For this report, 10 crystals of four elements were studied. Their density and volume per atom, as calculated with PBE in CP2K 2026.2, are shown in the table.

```
crystal     structure  density (g/cm³)  volume per atom (Å³)
TaNbAsP          Imm2            9.340                  16.9
Al3CoNiPt        P4mm            8.503                  12.8
Al3Ga2CuO8         Cm            4.374                  11.2
CoAgSi2As2        R3m            5.952                  17.3
AlSb3As2P2       Pmm2            5.044                  24.9
GeSnPb7C7        P3m1            8.811                  20.3
Hf2Fe4SnC      P4/mmm           11.082                  13.3
KLiNb2S6          R32            3.280                  21.5
YSc2AlN4         P2/m            4.631                  11.7
YSc2AlO6       P4/mmm            3.831                  13.1
```

- The volume per atom ranges from 11.2 Å³ for Al3Ga2CuO8 up to 24.9 Å³ for AlSb3As2P2.
- No clear tendency links the volume per atom to the density in these results.
- To obtain the density, the mean atomic mass in u is divided by the volume per atom in Å³, and the quotient is multiplied by 1.6605 to give g/cm³.
- Hf2Fe4SnC and YSc2AlO6 have nearly the same volume per atom (13.3 Å³ and 13.1 Å³), but their density is clearly different, 11.082 g/cm³ for Hf2Fe4SnC and 3.831 g/cm³ for YSc2AlO6.
- The mean volume per atom is 19.7 Å³ for the 3 crystals that contain arsenic and 14.8 Å³ for the others.

With PBE, the volumes usually come out a little larger than the measured values, so the densities are a little too low.